Here you find 10 sheets that contain tin with their energy above the bulk, band gap and mean nearest-neighbour distance, all calculated with rev-vdW-DF2 using VASP.

```
crystal            form  energy above the bulk (J/m²)  band gap (eV)  mean nearest-neighbour distance (Å)
HfSnS4         2 layers                         0.297            0.2                               2.5553
SiGeSn3C3      2 layers                         0.534            0.0                               2.0448
MnSnCl6        2 layers                         0.193            1.1                               2.4797
SnPbNF         2 layers                         0.712            0.0                               2.2733
CdSn5O6    single layer                         0.439            1.5                               2.1855
VSn2Se6    single layer                         0.380            0.0                               2.5616
HgSnSe2        3 layers                         0.368            0.0                               2.7032
BaSnPCl    single layer                         0.272            1.2                               2.9018
SnPbBr4        2 layers                         0.184            2.2                               3.0213
Sn2Se3S        3 layers                         0.297            0.6                               2.6765
```

The largest mean nearest-neighbour distance in the table belongs to SnPbBr4 (3.0213 Å), the smallest to SiGeSn3C3 (2.0448 Å). Crystals with a larger mean nearest-neighbour distance mostly have a lower energy above the bulk. Among the exceptions I count HgSnSe2 and MnSnCl6. Here the crystal with the larger mean nearest-neighbour distance, HgSnSe2 (2.7032 Å against 2.4797 Å), has the higher energy above the bulk (0.368 J/m² against 0.193 J/m²).